I ran rev-vdW-DF2 calculations in CP2K on 10 crystals of two elements to get their density, volume per atom and formation energy. The table gives the results.

```json
[
  {"crystal": "CdS (P3_221)", "density (g/cm³)": 5.45, "volume per atom (Å³)": 22.03, "formation energy (eV/atom)": -0.6804},
  {"crystal": "NbS2 (P6_3/mmc)", "density (g/cm³)": 4.43, "volume per atom (Å³)": 19.63, "formation energy (eV/atom)": -1.1964},
  {"crystal": "Nb3C2 (P-3m1)", "density (g/cm³)": 7.75, "volume per atom (Å³)": 12.98, "formation energy (eV/atom)": -0.5833},
  {"crystal": "RuSb2 (Pnnm)", "density (g/cm³)": 8.53, "volume per atom (Å³)": 22.37, "formation energy (eV/atom)": -0.0914},
  {"crystal": "NbRe2 (I4/mmm)", "density (g/cm³)": 16.27, "volume per atom (Å³)": 15.83, "formation energy (eV/atom)": 0.0042},
  {"crystal": "TaMo3 (Cmmm)", "density (g/cm³)": 11.98, "volume per atom (Å³)": 16.24, "formation energy (eV/atom)": -0.0752},
  {"crystal": "Bi8Se9 (R-3m)", "density (g/cm³)": 7.62, "volume per atom (Å³)": 30.54, "formation energy (eV/atom)": -0.3217},
  {"crystal": "TlS (I4/mcm)", "density (g/cm³)": 7.36, "volume per atom (Å³)": 26.67, "formation energy (eV/atom)": -0.3436},
  {"crystal": "Ta2Mo3 (C2/m)", "density (g/cm³)": 13.07, "volume per atom (Å³)": 16.52, "formation energy (eV/atom)": -0.1141},
  {"crystal": "AlIr3 (Cu3Au type)", "density (g/cm³)": 17.62, "volume per atom (Å³)": 14.22, "formation energy (eV/atom)": -0.2881}
]
```

There is a tendency for the density to be higher in crystals whose formation energy is higher, but it does not hold for every pair. An exception I find is TaMo3, whose formation energy (−0.0752 eV/atom) is higher than that of AlIr3 (−0.2881 eV/atom) while its density (11.98 g/cm³) is lower than that of AlIr3 (17.62 g/cm³). Of all entries, NbRe2 comes out with the highest formation energy (0.0042 eV/atom), while NbS2 has the lowest (−1.1964 eV/atom). Averaged over the 3 crystals that contain sulfur, the formation energy is −0.7401 eV/atom. For the rest it is −0.2099 eV/atom.